Calculated values (PBE, VASP) of the change in volume per atom and distance to the site's neighbours are tabulated for 14 point defects in crystals that contain aluminium.

| crystal | crystal structure | defect | change in volume (%) | mean distance to neighbours (Å) |
|---|---|---|---|---|
| HfAl | P4/mmm | 12.5% Nb | -1.38 | 2.9453 |
| AlTlAsP | P3m1 | 25% Sn | 2.12 | 2.8779 |
| AlGa5Sb6 | Cm | Mg-doped, cell of 24 atoms | 0.70 | 2.7683 |
| Al2GaInP4 | P-4m2 | 25% Bi | 12.36 | 2.6917 |
| Al2HgS4 | spinel | Tl-doped, cell of 28 atoms | 1.92 | 2.6362 |
| AlGa3In2P6 | Cm | 16.7% Cd | -0.27 | 2.5316 |
| AlCo | CsCl type | Ir-doped, cell of 32 atoms | 1.42 | 2.5305 |
| AlGaInBP4 | Pm | Sn-doped, cell of 32 atoms | -0.21 | 2.4945 |
| Al3In5N8 | P3m1 | Hg-doped, cell of 48 atoms | 0.21 | 2.2734 |
| Sc5AlN6 | C2/m | 8.33% C | 0.97 | 2.2407 |
| Al2Ga2AsN3 | P3m1 | Zn-doped, cell of 32 atoms | -0.80 | 2.0808 |
| Al2GaN3 | P3m1 | 25% Mg | 3.90 | 2.0647 |
| ScAlGa2N4 | P3m1 | Hf-doped, cell of 32 atoms | 0.57 | 2.0495 |
| AlGaAsN | Pmm2 | 25% C | 0.78 | 2.0045 |

In this set, the distance to the site's neighbours and the change in volume per atom appear unrelated. The largest distance to the site's neighbours in the table is found for HfAl with 12.5% Nb (2.9453 Å), the smallest for AlGaAsN with 25% C (2.0045 Å). Averaged over the 6 crystals that contain nitrogen, the distance to the site's neighbours is 2.1189 Å. Over the remaining crystals it is 2.6845 Å.